Density of states near the Fermi level and mean nearest-neighbour distance for a set of films with (010) faces that contain boron

The density of states near the Fermi level and mean nearest-neighbour distance of 16 films with (010) faces that contain boron were calculated with VASP at the PBEsol level and are collected in the table.

| crystal | crystal structure | film | DOS within 0.2 eV of the Fermi level (states/eV per atom) | mean nearest-neighbour distance (Å) |
|---|---|---|---|---|
| LiB2C4(010) | Amm2 | 3.9 Å | 0.49 | 1.511 |
| B2AsN(010) | C2/m | 4.0 Å | 0.20 | 1.541 |
| AlBPN(010) | Cm | 4.6 Å | 0.30 | 1.694 |
| CoB4(010) | Pnnm | 8.0 Å | 0.33 | 1.752 |
| Fe3B10P2(010) | – | 8 Å, P at the surface | 0.39 | 1.784 |
| Ga2Fe3B10(010) | – | 8 Å, Ga at the surface | 0.26 | 1.828 |
| FeCoB2(010) | Pmc2_1 | 3.9 Å | 0.93 | 1.857 |
| CoNiB2(010) | Amm2 | 5.7 Å | 0.66 | 1.903 |
| MnFeCo2B4(010) | – | 8 Å, Mn at the surface | 0.69 | 1.917 |
| FeCoB(010) | Ima2 | 5.0 Å | 0.91 | 1.988 |
| FeNiB(010) | Ima2 | 5.0 Å | 0.90 | 2.002 |
| Ta3B4(010) | Immm | 4.9 Å | 0.69 | 2.022 |
| Co3B2P(010) | – | 11 Å, P at the surface | 0.75 | 2.052 |
| AlCo3B2(010) | – | 11 Å, Al at the surface | 0.66 | 2.055 |
| Al2BSbAs2(010) | – | 11 Å, Sb at the surface | 0.19 | 2.256 |
| AlInBSb3(010) | Cm | 6.2 Å | 0.22 | 2.434 |

The highest density of states near the Fermi level belongs to FeCoB2(010) (0.93 states/eV per atom), the lowest density of states near the Fermi level to Al2BSbAs2(010) (0.19 states/eV per atom). The values give no clear sign that mean nearest-neighbour distance and density of states near the Fermi level are connected in this set. Ga2Fe3B10(010) and FeCoB2(010) are close in mean nearest-neighbour distance, 1.828 Å against 1.857 Å, but not in density of states near the Fermi level, 0.26 states/eV per atom against 0.93 states/eV per atom. Averaged over the 7 crystals that contain cobalt, the density of states near the Fermi level is 0.70 states/eV per atom. For the others it is 0.40 states/eV per atom.